**The volume per atom and transverse speed of sound of crystals that contain lanthanum, as calculated**

For 13 crystals that contain lanthanum, I calculated the volume per atom and transverse speed of sound with r2SCAN in VASP, and the results are in the table below. Unlike the other columns, the mean atomic mass is simply worked out from the formula.

| crystal | structure | volume per atom (Å³) | mean atomic mass (u) | transverse speed of sound (km/s) |
|---|---|---|---|---|
| LaCuO3 | cubic perovskite | 11.3 | 50 | 3.64 |
| LaAlO3 | R-3c | 10.9 | 43 | 3.63 |
| LaNbGe2O8 | I-4m2 | 12.7 | 42 | 3.39 |
| LaScAl4 | F-43m | 20.4 | 49 | 3.37 |
| LaP | rock salt | 27.9 | 85 | 3.08 |
| LaS | rock salt | 25.5 | 85 | 2.76 |
| LaAs | rock salt | 29.8 | 107 | 2.72 |
| LaIn2Sn | P4/mmm | 27.3 | 122 | 1.92 |
| NaLaBiI | P4/mmm | 35.9 | 124 | 1.87 |
| LaTlSe2 | R-3m | 32.3 | 125 | 1.79 |
| LaSbO3 | R3m | 20.6 | 62 | 1.74 |
| La3Pb | Cu3Au type | 32.8 | 156 | 1.63 |
| LaTlTe2 | R-3m | 38.3 | 150 | 1.63 |

The 4 crystals that contain oxygen have a mean transverse speed of sound of 3.10 km/s, and the others one of 2.31 km/s. Where the mean atomic mass is higher, the transverse speed of sound tends to be lower. LaAs doesn't follow this. Its mean atomic mass is higher than that of LaSbO3 (107 u against 62 u), yet its transverse speed of sound, 2.72 km/s, is higher than the 1.74 km/s of LaSbO3. LaCuO3 and LaNbGe2O8 are another exception: LaCuO3 has the higher mean atomic mass (50 u against 42 u), yet its transverse speed of sound is higher than that of LaNbGe2O8 (3.64 km/s against 3.39 km/s).